### Crystals that contain sulfur: calculated density, mean nearest-neighbour distance and formation energy

I calculated the density, mean nearest-neighbour distance and formation energy of 11 crystals that contain sulfur with PBEsol in GPAW and list the results in the table below.

```
crystal      structure  density (g/cm³)  mean nearest-neighbour distance (Å)  formation energy (eV/atom)
ZrP2S6            Fdd2            2.328                                 2.09                      −0.695
GaAg2BSe2S2         C2            5.426                                 2.16                      −0.321
Ta2CS             Amm2           11.858                                 2.18                      −0.336
Zn2BeSeS2         Imm2            4.261                                 2.20                      −0.840
ZnAu2SiS4          I-4            6.364                                 2.26                      −0.362
CaMgCo4S8        F-43m            3.878                                 2.29                      −0.741
Ti2GaTlS6         Pmm2            4.104                                 2.33                      −0.779
TiSnS4              Pc            4.295                                 2.45                      −0.732
Mg2SeS            P3m1            2.729                                 2.49                      −1.318
Cd6SeS5           P3m1            5.028                                 2.53                      −0.624
Cd2SeS          P6_3mc            5.308                                 2.55                      −0.594
```

- GaAg2BSe2S2 shows the highest formation energy in the table, −0.321 eV/atom, while Mg2SeS shows the lowest, −1.318 eV/atom.
- As a rule, though not without exceptions, the crystals with a higher formation energy are also those whose density is higher.
- An exception is found for ZrP2S6 and Zn2BeSeS2: the formation energy of ZrP2S6 is higher (−0.695 eV/atom against −0.840 eV/atom), yet its density is lower (2.328 g/cm³ against 4.261 g/cm³).